Band gap, transverse speed of sound and estimated Vickers hardness across crystals with the zinc-blende structure

Here we have 9 crystals with the zinc-blende structure, and for each one the table lists the band gap, transverse speed of sound and estimated Vickers hardness, all calculated with rev-vdW-DF2 in CP2K 2026.2.

```
crystal  band gap (eV)  transverse speed of sound (km/s)  estimated Vickers hardness (GPa)
InSb              0.00                             1.802                              2.63
InAs              0.00                             2.105                              3.56
GeSn              0.00                             2.256                              4.03
AlSb              1.24                             2.657                              4.36
GaAs              0.00                             2.743                              5.73
SnC               1.14                             3.624                             12.89
BSb               0.77                             3.762                             12.74
BP                1.30                             7.394                             24.58
BN                4.57                            10.467                             57.32
```

As a rough rule in this table, a higher estimated Vickers hardness goes along with a higher transverse speed of sound, with some exceptions. Take SnC and BSb, though. The estimated Vickers hardness of SnC is higher, 12.89 GPa to 12.74 GPa, but its transverse speed of sound, at 3.624 km/s, is lower than the 3.762 km/s of BSb. Here's one grouping: 3 crystals that contain boron, with a mean transverse speed of sound of 7.208 km/s, and the others, with a mean of 2.531 km/s. If we look down the transverse speed of sound column, BN has the highest transverse speed of sound, 10.467 km/s, while InSb has the lowest transverse speed of sound, 1.802 km/s.